The table lists volume per atom, elastic constant C13 and Debye temperature for 15 crystals that contain nitrogen, calculated with PET-OMAD-S in UPET.

```
crystal           volume per atom (Å³)  C13 (GPa)  elastic Debye temperature (K)
CaCN2 (R-3m)                    14.267      52.28                            364
AlIn6N7 (I-4m2)                 14.703     118.39                            395
HfMoN (I-4m2)                   13.163     175.24                            400
Zr3Si3N8 (P31c)                 13.460     104.33                            426
HfW2N3 (P-3m1)                  10.403     308.17                            428
ZrHf2MoN4 (P3m1)                11.372     196.07                            506
Hf5C2N3 (R-3m)                  11.727     156.85                            508
InAlN2 (I-42d)                  12.737     133.12                            520
Al2Ga3InN6 (R3)                 11.673      89.00                            608
Mg4Si3SnN8 (R3m)                11.614      70.05                            635
Zr2TiN3 (I4/mmm)                11.056     107.41                            668
ZrTiVN3 (I4mm)                  10.011     109.89                            708
YSc2AlN4 (R3m)                  11.191      90.59                            753
MoSiN2 (R-3m)                    8.779     138.41                            898
Sc4AlN5 (I4/m)                  10.626     106.56                            903
```

The largest volume per atom belongs to AlIn6N7, at 14.703 Å³, and the smallest volume per atom to MoSiN2, at 8.779 Å³. Crystals with a higher Debye temperature tend to have a smaller volume per atom.

An exception: Mg4Si3SnN8 has a higher Debye temperature than HfW2N3 (635 K against 428 K), yet its volume per atom is larger (11.614 Å³ against 10.403 Å³). Although Zr3Si3N8 and HfW2N3 almost match in Debye temperature, at 426 K and 428 K, their volumes per atom differ clearly, at 13.460 Å³ and 10.403 Å³.